**Films that contain platinum: work function, density of states near the Fermi level, surface energy and mean nearest-neighbour distance**

Here we compare 7 films that contain platinum by their work function, density of states near the Fermi level, surface energy and mean nearest-neighbour distance. All values come from calculations with PBEsol in Quantum ESPRESSO.

| crystal | crystal structure | film | work function (eV) | DOS within 0.2 eV of the Fermi level (states/eV per atom) | surface energy (J/m²) | mean nearest-neighbour distance (Å) |
|---|---|---|---|---|---|---|
| VPt2(010) | Immm | 5.7 Å | 4.76 | 1.4 | 3.079 | 2.638 |
| CoNiPt(11-20) | P3m1 | 6.5 Å | 4.85 | 1.2 | 2.398 | 2.399 |
| AlPt3(111) | Cu3Au type | 8.9 Å | 5.28 | 0.9 | 1.981 | 2.684 |
| TiPtSi2(010) | P2_1/m | 7.4 Å | 4.47 | 0.8 | 1.930 | 2.455 |
| PtSi(010) | Pnma | 3.6 Å | 5.06 | 0.6 | 1.392 | 2.418 |
| Al3Ni2Pt(100) | Cmmm | 8.3 Å | 4.84 | 0.4 | 1.560 | 2.467 |
| PtSn4(110) | Ccce | 5.6 Å | 4.40 | 0.4 | 0.666 | 2.677 |

The lowest surface energy belongs to PtSn4(110) (0.666 J/m²), the highest surface energy to VPt2(010) (3.079 J/m²). As a rule, the density of states near the Fermi level is higher where the surface energy is higher. The tendency does not hold for Al3Ni2Pt(100) and PtSi(010). Although Al3Ni2Pt(100) has a higher surface energy (1.560 J/m² against 1.392 J/m²), its density of states near the Fermi level is lower than that of PtSi(010) (0.4 states/eV per atom against 0.6 states/eV per atom).